For 11 crystals of space group P4/mmm, density, mean nearest-neighbour distance and maximum atomic spin moment were calculated with PBEsol in VASP and are tabulated below.

```
crystal	density (g/cm³)	mean nearest-neighbour distance (Å)	max. spin moment of an atom (μB)
K3VBi2O9	5.9	2.153	0.152
Al4CoNi2Rh	6.7	2.476	0.427
AgRh	11.6	2.686	0.569
KYCo2O6	5.5	1.998	1.365
Co7W	11.4	2.450	1.805
AlFe2Co	7.2	2.436	1.942
BaCr2SnO6	6.7	2.062	1.954
Fe13Pt3	11.2	2.485	2.721
Mn2PdRu	9.8	2.592	3.321
Mn2Co4PbSb	10.5	2.567	3.382
KFeF3	3.7	2.205	3.613
```

The maximum atomic spin moment is largest for KFeF3, at 3.613 μB, and smallest for K3VBi2O9, at 0.152 μB. Across the table, the mean nearest-neighbour distance gives little indication of the maximum atomic spin moment. For Al4CoNi2Rh and Fe13Pt3, the mean nearest-neighbour distances are close (2.476 Å, 2.485 Å), the maximum atomic spin moments distinctly apart (0.427 μB, 2.721 μB). Averaged over the 3 crystals that contain iron, the maximum atomic spin moment is 2.759 μB. The remaining crystals average 1.622 μB.